The mean nearest-neighbour distance and band gap of 13 crystals that contain indium were computed at the r2SCAN level with VASP 6.6.1. The table below gives the results.

| crystal | structure | mean nearest-neighbour distance (Å) | band gap (eV) |
|---|---|---|---|
| Sr2InPd2 | C2/c | 2.9440 | 0.0 |
| In2AuSn2Sb | R3m | 2.8952 | 0.0 |
| Sr2NbInO6 | P4/mmm | 2.1496 | 0.5 |
| NbInO4 | Cmmm | 2.0053 | 2.5 |
| Al4InAs4N | R3m | 2.3110 | 0.0 |
| AlInBi2 | R3m | 2.8054 | 0.0 |
| In2CdSnAs2P2 | Fmm2 | 2.5699 | 0.4 |
| InSiCN | P3m1 | 1.8952 | 1.9 |
| Sc2Al3InN6 | Cm | 2.0720 | 2.2 |
| In2H2C | I-4m2 | 2.0353 | 0.8 |
| In4SbN3 | Pmm2 | 2.2674 | 0.0 |
| AlGa4InSb6 | Cm | 2.6687 | 0.3 |
| ScInO3 | R32 | 2.1027 | 3.5 |

Sr2InPd2 had the largest mean nearest-neighbour distance, at 2.9440 Å, and InSiCN the smallest, at 1.8952 Å. The band gap mostly fell as the mean nearest-neighbour distance rose across the table. An exception appeared between AlGa4InSb6 and In4SbN3. The mean nearest-neighbour distance was 2.6687 Å for AlGa4InSb6 and 2.2674 Å for In4SbN3, but the band gap was 0.3 eV and 0.0 eV, so the band gap of AlGa4InSb6 was larger.